Computed formation energy and elastic constant C11 for crystals of space group P4/mmm

Below are calculated values for 10 crystals of space group P4/mmm. The table gives the formation energy and elastic constant C11, computed with PBEsol in Quantum ESPRESSO 7.5.

| crystal | formation energy (eV/atom) | C11 (GPa) |
|---|---|---|
| IrRu | −0.03 | 738 |
| Zr2TiNbN4 | −1.73 | 603 |
| ZrMoCN | −0.85 | 588 |
| CuIr2 | 0.90 | 410 |
| CuIr | 0.28 | 408 |
| Mg3ZnO4 | −2.43 | 323 |
| Ga2CoRu | −0.30 | 309 |
| ZnNi | −0.27 | 274 |
| Hg2SeS | −0.07 | 110 |
| Sr2SbF | −2.08 | 82 |

The highest formation energy belongs to CuIr2, at 0.90 eV/atom. The lowest belongs to Mg3ZnO4, at −2.43 eV/atom. The formation energy does not follow the elastic constant C11 in any clear way here. The mean formation energy is 0.38 eV/atom for the 3 crystals that contain iridium, and −1.10 eV/atom for the others.